## Mean nearest-neighbour distance and surface energy of films with (110) faces

For 7 films with (110) faces, the mean nearest-neighbour distance and surface energy were calculated with PET-OMat-S using UPET 0.3.1, and the results are collected in the table.

| crystal | crystal structure | film | mean nearest-neighbour distance (Å) | surface energy (J/m²) |
|---|---|---|---|---|
| Si2N2O(110) | Cmc2_1 | 4.7 Å | 1.642 | 1.809 |
| NiMoO4(110) | Cmcm | 9.4 Å | 1.816 | 2.302 |
| CrFeCoSi(110) | F-43m | 6.0 Å | 2.406 | 2.094 |
| Au2PbP2(110) | Cmcm | 6.4 Å | 2.418 | 0.285 |
| MnAlNi2(110) | Heusler | 6.1 Å | 2.449 | 1.767 |
| CoNiPt2(110) | Pmmm | 8.6 Å | 2.598 | 1.697 |
| MgHg2(110) | I4/mmm | 11.1 Å | 2.961 | 0.248 |

Of the crystals in the table, NiMoO4(110) had the highest surface energy, at 2.302 J/m², and MgHg2(110) the lowest surface energy, at 0.248 J/m². Crystals with a larger mean nearest-neighbour distance mostly had a lower surface energy. Against this tendency, NiMoO4(110) had a larger mean nearest-neighbour distance than Si2N2O(110) (1.816 Å against 1.642 Å) but a surface energy that was higher (2.302 J/m² against 1.809 J/m²). For Au2PbP2(110) and MnAlNi2(110), the mean nearest-neighbour distance was almost the same (2.418 Å and 2.449 Å), while the surface energy was clearly different (0.285 J/m² and 1.767 J/m²).